For 7 crystals of space group P3_121, we calculated the density and volume per atom with SevenNet-0+D3(BJ), running SevenNet 0.13.0. Here is what came out.

| crystal | density (g/cm³) | volume per atom (Å³) |
|---|---|---|
| CdTe | 6.494 | 30.686 |
| SnO2 | 5.281 | 15.797 |
| InAsO4 | 4.680 | 15.005 |
| GaAsO4 | 4.174 | 13.835 |
| AlAsO4 | 3.368 | 13.631 |
| GaPO4 | 3.520 | 12.950 |
| SiO2 | 2.635 | 12.623 |

- CdTe comes out on top for volume per atom with 30.686 Å³, while SiO2 sits at the bottom with 12.623 Å³.
- On the whole, the density follows the volume per atom upward, although some crystals may not fit the trend.
- Compare AlAsO4 with GaPO4. The volume per atom is larger for AlAsO4 (13.631 Å³ against 12.950 Å³), but the density of AlAsO4 is lower (3.368 g/cm³ against 3.520 g/cm³).
- Mean atomic mass (u) divided by volume per atom (Å³) gives the density, and a factor of 1.6605 turns that into g/cm³.
- The volume per atom grows steadily along AlAsO4 13.631 Å³, GaAsO4 13.835 Å³, InAsO4 15.005 Å³, where only one element moves down its group.